Calculations with PBE+D3, performed in CP2K, provide the band gap, electron affinity and ionisation energy of the 8 films that contain indium tabulated below. The crystal structures had been relaxed with PBEsol beforehand.

```json
[
  {"crystal": "In2O3(0001)", "crystal structure": "R-3c", "film": "9.7 Å", "band gap (eV)": 1.5, "electron affinity (eV)": 5.106, "ionisation energy (eV)": 6.607},
  {"crystal": "GaInO3(0001)", "crystal structure": "R-3", "film": "18.8 Å", "band gap (eV)": 1.7, "electron affinity (eV)": 4.535, "ionisation energy (eV)": 6.275},
  {"crystal": "AlInCdO4(11-20)", "crystal structure": "R3m", "film": "5.0 Å", "band gap (eV)": 1.0, "electron affinity (eV)": 4.671, "ionisation energy (eV)": 5.686},
  {"crystal": "Ga2In3As2P3(11-20)", "crystal structure": "R3m", "film": "8.2 Å", "band gap (eV)": 1.2, "electron affinity (eV)": 3.934, "ionisation energy (eV)": 5.174},
  {"crystal": "InCuSe2(110)", "crystal structure": "I-42d", "film": "8.2 Å", "band gap (eV)": 0.7, "electron affinity (eV)": 4.264, "ionisation energy (eV)": 4.969},
  {"crystal": "In3Sb2P(10-10)", "crystal structure": "–", "film": "12 Å, P at the surface", "band gap (eV)": 0.4, "electron affinity (eV)": 4.480, "ionisation energy (eV)": 4.901},
  {"crystal": "GaInSb2(11-20)", "crystal structure": "P3m1", "film": "8.9 Å", "band gap (eV)": 0.9, "electron affinity (eV)": 3.729, "ionisation energy (eV)": 4.676},
  {"crystal": "AlInCu2O4(11-20)", "crystal structure": "P-3m1", "film": "4.6 Å", "band gap (eV)": 0.3, "electron affinity (eV)": 4.153, "ionisation energy (eV)": 4.439}
]
```

The crystals In2O3(0001) and AlInCu2O4(11-20) mark the two ends of the range in ionisation energy, with 6.607 eV and 4.439 eV, respectively. The band gap and the ionisation energy show a broad tendency to go together. Crystals with a larger band gap mostly also have a higher ionisation energy. A counterexample is provided by GaInO3(0001) and In2O3(0001). The former has the larger band gap, 1.7 eV as opposed to 1.5 eV, but the lower ionisation energy, 6.275 eV as opposed to 6.607 eV.